Below, the Fermi velocity and lattice parameter c of 15 crystals of the WC type are shown. These values were obtained from r2SCAN calculations in GPAW.

| crystal | mean Fermi velocity (×10⁵ m/s) | c (Å) |
|---|---|---|
| BP | 15.20 | 2.63 |
| AlP | 12.30 | 3.03 |
| GaP | 11.52 | 3.09 |
| AlAg | 10.54 | 4.44 |
| AlPt | 10.17 | 3.96 |
| InPd | 7.85 | 4.18 |
| GeS | 7.22 | 3.51 |
| WP | 6.98 | 3.20 |
| NbS | 5.75 | 3.31 |
| AlCo | 5.26 | 3.81 |
| MoGe | 4.36 | 3.56 |
| NbC | 3.69 | 2.86 |
| MnCo | 3.21 | 3.92 |
| FeCo | 2.62 | 3.89 |
| TiS | 2.51 | 3.22 |

At the top of the range in Fermi velocity stands BP, with 15.20 ×10⁵ m/s. At the bottom stands TiS, with 2.51 ×10⁵ m/s. Between Fermi velocity and lattice parameter c, no clear connection appears in this table.